Using vdW-DF-C09 in SIESTA, the volumes per atom were calculated for 14 crystals that contain sulfur, and these values make up the table below. Unlike the other columns, the mean atomic mass was not calculated but taken from the formula of each crystal.

```
crystal	volume per atom (Å³)	mean atomic mass (u)
WMo3S8 (Pmm2)	17.3	61
Sc2Ge2Te4S (R3m)	27.1	86
Hg2SeS (Cm)	27.6	128
HfTeS (P3m1)	25.4	113
BiSCl (Pnma)	24.9	92
CdPbSeS (R3m)	24.3	108
GaGe2SbS5 (P3m1)	20.5	55
ZnAg2SnS4 (I-42m)	22.8	66
ZnCu2GeS4 (I-42m)	18.7	49
Ti2Se3S (P3m1)	20.2	61
Zn2SeS (P-4m2)	20.7	60
GaSb3Te2Se2S2 (Cm)	26.5	91
Zr2SeS3 (P3m1)	22.8	60
Cd5SeS4 (R3m)	25.7	77
```

The volume per atom and the mean atomic mass appear to be linked, since a larger volume per atom generally comes with a higher mean atomic mass in this set. When Sc2Ge2Te4S and HfTeS are compared, the tendency is reversed: Sc2Ge2Te4S has the larger volume per atom, 27.1 Å³ against 25.4 Å³, yet its mean atomic mass is lower, 86 u against 113 u. The crystals HfTeS and Cd5SeS4 show that a similar volume per atom does not mean a similar mean atomic mass, since their volume per atom values are 25.4 Å³ and 25.7 Å³ but their mean atomic mass values are 113 u and 77 u. This type of calculation does not reveal whether each of these crystals can be made, and some of them have only been proposed on paper.